Calculations with PBEsol in GPAW 26.7.0 give the band gaps of the 10 crystals that contain lanthanum listed in the table below. A word on the structures: they were relaxed with PBE before the calculations reported here. The mean atomic mass needs no calculation of this kind, since the formula determines it.

| crystal | structure | mean atomic mass (u) | band gap (eV) |
|---|---|---|---|
| La3ScO6 | P3m1 | 56 | 3.3 |
| RbLaZr2O6 | Amm2 | 50 | 3.1 |
| LaAl2BiO6 | P-3m1 | 50 | 2.1 |
| LaTaO4 | P-4m2 | 64 | 2.0 |
| La3ScCo4Te4 | P-43m | 101 | 0.4 |
| LaNbSn2O6 | P4/mmm | 57 | 0.0 |
| LaGaSe3 | Imma | 89 | 0.0 |
| LaPt2Si2 | P4/nmm | 117 | 0.0 |
| LiLaPbP2 | Pmmm | 83 | 0.0 |
| LaTaFe4Si4 | C2/m | 66 | 0.0 |

As a broad tendency, the crystals with the larger band gap are those with the lower mean atomic mass, but the tendency admits exceptions. One departure from the rule is found in La3ScCo4Te4, whose band gap of 0.4 eV is larger than the 0.0 eV of LaNbSn2O6, while its mean atomic mass of 101 u is higher than the 57 u of LaNbSn2O6. Among the 5 crystals that contain oxygen, the mean band gap is 2.1 eV. The remaining crystals have a mean of 0.1 eV.

These calculations do not tell us whether every crystal listed can be made. Some of them have so far existed only on paper.